## Computed density, formation energy and volume per atom of selected crystals that contain gold

This table reports calculated density, formation energy and volume per atom for 13 crystals that contain gold. The calculations used PBEsol in the unnamed code. The mean atomic mass is not a result of the calculations but follows directly from the chemical formula.

| crystal | density (g/cm³) | mean atomic mass (u) | formation energy (eV/atom) | volume per atom (Å³) |
|---|---|---|---|---|
| GaAu6Sb (Pmm2) | 15.864 | 171.7 | -0.0197 | 17.97 |
| ScZnAu6 (Cm) | 15.816 | 161.5 | -0.3277 | 16.96 |
| Ag3AuPd3Sb (Pmmm) | 12.236 | 120.2 | -0.1970 | 16.31 |
| InAg2Au (P-3m1) | 12.024 | 131.9 | 0.0138 | 18.21 |
| RbIn2Au4 (I4/mcm) | 11.361 | 157.6 | -0.2452 | 23.03 |
| In2NiAu (C2/m) | 10.380 | 121.3 | -0.1752 | 19.41 |
| Cu5Au3Sn8 (Pm) | 9.714 | 116.1 | -0.1260 | 19.85 |
| Au4SiPbSb2P2 (Amm2) | 9.652 | 132.9 | 0.1732 | 22.86 |
| Na4Au3PdPb4 (C222) | 9.576 | 134.8 | -0.2290 | 23.38 |
| In4Au (I4/mmm) | 9.329 | 131.2 | -0.0568 | 23.36 |
| AgAuSn6Bi2 (C2) | 9.169 | 143.5 | -0.0359 | 25.99 |
| AuPdSn8 (C222) | 8.608 | 125.3 | -0.2152 | 24.17 |
| Cu2AuCl3 (P-3m1) | 7.016 | 71.7 | -0.1364 | 16.98 |

No clear relation between formation energy and density is apparent in this table. With 0.1732 eV/atom, Au4SiPbSb2P2 shows the highest formation energy of the crystals listed, whereas ScZnAu6 shows the lowest formation energy, -0.3277 eV/atom. The mean formation energy is -0.0145 eV/atom among the 3 crystals that contain antimony and -0.1534 eV/atom among the remainder.